### Net spin moments per atom across crystals that contain manganese

For 11 crystals that contain manganese, the table gives the net spin moments per atom as calculated with PBEsol in Quantum ESPRESSO 7.5. The mean atomic mass column is derived from the formula, not computed.

| crystal | structure | net moment per atom (μB) | mean atomic mass (u) |
|---|---|---|---|
| MnFe3N | Pm-3m | 2.0 | 47.3 |
| MnHgSe2 | P3m1 | 1.2 | 103.4 |
| MnCoP | Pnma | 1.0 | 48.3 |
| VMn3Ag2O8 | R-3m | 0.8 | 40.0 |
| Y2Mn2O7 | Fd-3m | 0.5 | 36.3 |
| MnTeS | Pca2_1 | 0.4 | 71.5 |
| Sr2VMnO6 | P4/mmm | 0.3 | 37.7 |
| ZrHf3Mn8 | P3m1 | 0.3 | 88.8 |
| MnRh2O4 | spinel | 0.0 | 46.4 |
| MnCdSe2 | C2/m | 0.0 | 81.3 |
| MnPb2O4 | I4/mmm | 0.0 | 76.2 |

The net spin moment per atom says little about the mean atomic mass in this set of crystals.